Calculated formation energy, mean nearest-neighbour distance and density of crystals of space group P3m1 that contain silver

Calculations with PBEsol in Quantum ESPRESSO provide the formation energy, mean nearest-neighbour distance and density of the 10 crystals of space group P3m1 that contain silver shown in the table below.

\begin{tabular}{lrrr}
\hline
crystal & formation energy (eV/atom) & mean nearest-neighbour distance (Å) & density (g/cm³) \\
\hline
NaAgB2H8 & -0.10 & 1.3727 & 2.0 \\
CuAgB2H8 & 0.10 & 1.3449 & 3.1 \\
Ag2ICl & -0.36 & 2.6169 & 5.3 \\
InAgSe2 & -0.29 & 2.5764 & 5.7 \\
AlCuAg & -0.03 & 2.5941 & 7.6 \\
Ti2Cu3Ag & 0.10 & 2.6309 & 7.8 \\
AlCoAg2 & 0.05 & 2.5677 & 8.6 \\
Nb2Cu3Ag & 0.21 & 2.6514 & 9.2 \\
In5Ag9 & 0.07 & 2.9085 & 9.3 \\
Ag2RhIr & 0.16 & 2.6840 & 14.0 \\
\hline
\end{tabular}

- At the extremes of the table are In5Ag9, whose mean nearest-neighbour distance of 2.9085 Å is the largest mean nearest-neighbour distance listed, and CuAgB2H8, whose mean nearest-neighbour distance of 1.3449 Å is the smallest mean nearest-neighbour distance.
- The density and the mean nearest-neighbour distance rise together in most cases, though not in every pair of crystals.
- AlCoAg2 departs from this trend. Its density is higher than that of Ag2ICl (8.6 g/cm³ against 5.3 g/cm³), yet its mean nearest-neighbour distance is smaller (2.5677 Å against 2.6169 Å).